For each of 6 films that contain niobium, the workflow calculated the net spin moment per atom, density of states near the Fermi level and mean nearest-neighbour distance with PBE, using the unnamed code. The results are collected in the following table.

```json
[
  {"crystal": "TiTa3NbC5(100)", "crystal structure": "–", "film": "9 Å, Ti at the surface", "net moment per atom (μB)": 0.055, "DOS within 0.2 eV of the Fermi level (states/eV per atom)": 0.37, "mean nearest-neighbour distance (Å)": 2.102},
  {"crystal": "NbFe6Ge6(10-11)", "crystal structure": "P6/mmm", "film": "11.5 Å", "net moment per atom (μB)": 0.959, "DOS within 0.2 eV of the Fermi level (states/eV per atom)": 0.91, "mean nearest-neighbour distance (Å)": 2.484},
  {"crystal": "NbMnGe4(100)", "crystal structure": "–", "film": "8 Å, Ge at the surface", "net moment per atom (μB)": 0.373, "DOS within 0.2 eV of the Fermi level (states/eV per atom)": 0.68, "mean nearest-neighbour distance (Å)": 2.636},
  {"crystal": "Nb3Co8(100)", "crystal structure": "C2/m", "film": "8.0 Å", "net moment per atom (μB)": 0.525, "DOS within 0.2 eV of the Fermi level (states/eV per atom)": 1.25, "mean nearest-neighbour distance (Å)": 2.464},
  {"crystal": "NbMnGe2Sn2(100)", "crystal structure": "–", "film": "8 Å, Sn at the surface", "net moment per atom (μB)": 0.344, "DOS within 0.2 eV of the Fermi level (states/eV per atom)": 0.67, "mean nearest-neighbour distance (Å)": 2.678},
  {"crystal": "NbMnSi2Ge2(100)", "crystal structure": "–", "film": "8 Å, Si at the surface", "net moment per atom (μB)": 0.292, "DOS within 0.2 eV of the Fermi level (states/eV per atom)": 0.65, "mean nearest-neighbour distance (Å)": 2.553}
]
```

- As a broad tendency, the crystals with a higher density of states near the Fermi level are also the ones with a larger net spin moment per atom, though not in every case.
- A counterexample appears with Nb3Co8(100) and NbFe6Ge6(10-11): with 1.25 states/eV per atom against 0.91 states/eV per atom, Nb3Co8(100) has the higher density of states near the Fermi level, and still its net spin moment per atom is smaller, at 0.525 μB compared with 0.959 μB.
- Looking at the density of states near the Fermi level column, Nb3Co8(100) stands at the top with 1.25 states/eV per atom, whereas TiTa3NbC5(100), at 0.37 states/eV per atom, has the lowest density of states near the Fermi level of the table.